**A computational survey of mean nearest-neighbour distance, surface energy and density of states near the Fermi level in films with (100) faces that contain aluminium**

This table lists 10 films with (100) faces that contain aluminium together with their mean nearest-neighbour distance, surface energy and density of states near the Fermi level, each computed with r2SCAN as implemented in the unnamed plane-wave code.

| crystal | crystal structure | film | mean nearest-neighbour distance (Å) | surface energy (J/m²) | DOS within 0.2 eV of the Fermi level (states/eV per atom) |
|---|---|---|---|---|---|
| Al3Ru4Mo(100) | I4/mmm | 4.2 Å | 2.51 | 2.60 | 1.1 |
| NbAl3(100) | I4/mmm | 3.8 Å | 2.64 | 2.15 | 0.9 |
| TiAl2(100) | Cmmm | 9.8 Å | 2.73 | 1.89 | 0.6 |
| ZrAl3(100) | I4/mmm | 4.0 Å | 2.71 | 1.80 | 0.5 |
| NbAl5Ni2(100) | I4/mmm | 3.9 Å | 2.43 | 1.95 | 0.5 |
| Al2Cu(100) | I4/mcm | 15.2 Å | 2.48 | 1.48 | 0.3 |
| Al4Cu3(100) | C2/m | 4.3 Å | 2.56 | 1.11 | 0.3 |
| TaAl3(100) | I4/mmm | 15.3 Å | 2.70 | 2.15 | 0.3 |
| AlIn2SbP2(100) | I4mm | 7.4 Å | 2.50 | 0.38 | 0.3 |
| AlCu(100) | C2/m | 13.9 Å | 2.45 | 1.50 | 0.2 |

A higher density of states near the Fermi level is, for the most part, accompanied by a higher surface energy. One exception is ZrAl3(100) relative to TaAl3(100). The density of states near the Fermi level is 0.5 states/eV per atom for ZrAl3(100) and 0.3 states/eV per atom for TaAl3(100), but the surface energy of ZrAl3(100), 1.80 J/m², is lower than the 2.15 J/m² of TaAl3(100). Al3Ru4Mo(100) shows the highest surface energy of the set (2.60 J/m²). At the other end lies AlIn2SbP2(100), with 0.38 J/m².